Density of states near the Fermi level and work function for films with (010) faces

Listed: density of states near the Fermi level and work function of 15 films with (010) faces. All values were calculated with LDA in VASP. Prior to these calculations, all structures had been relaxed with PBEsol.

| crystal | crystal structure | film | DOS within 0.2 eV of the Fermi level (states/eV per atom) | work function (eV) |
|---|---|---|---|---|
| TiIrO4(010) | Cmmm | 12.9 Å | 0.49 | 6.2 |
| FeCo(010) | Cmmm | 10.0 Å | 1.12 | 5.3 |
| WP2(010) | Cmc2_1 | 22.3 Å | 0.29 | 5.1 |
| Al2CoPt(010) | Pmc2_1 | 20.6 Å | 0.67 | 5.1 |
| WMo2(010) | Fmmm | 6.7 Å | 0.90 | 5.0 |
| WMo3(010) | Immm | 6.7 Å | 0.98 | 5.0 |
| SiC(010) | Cm | 7.2 Å | 0.23 | 4.9 |
| Rh2SiGe(010) | Pmc2_1 | 19.3 Å | 0.35 | 4.9 |
| NbMo(010) | Cmmm | 13.6 Å | 0.80 | 4.8 |
| CuAuSn2(010) | Imm2 | 15.7 Å | 0.49 | 4.7 |
| ZrP2(010) | Pnma | 5.2 Å | 0.25 | 4.4 |
| HfTiGe2(010) | Amm2 | 3.8 Å | 1.30 | 4.3 |
| ZrTiMo2C4(010) | C2/m | 6.2 Å | 0.55 | 4.2 |
| ZrHfSi2(010) | Pmc2_1 | 15.7 Å | 0.58 | 4.1 |
| Ti3CN2(010) | Immm | 6.3 Å | 0.31 | 3.5 |

The density of states near the Fermi level does not follow the work function in any clear way here. The work function of TiIrO4(010), 6.2 eV, is the largest work function in the table. At the other end stands Ti3CN2(010) with 3.5 eV.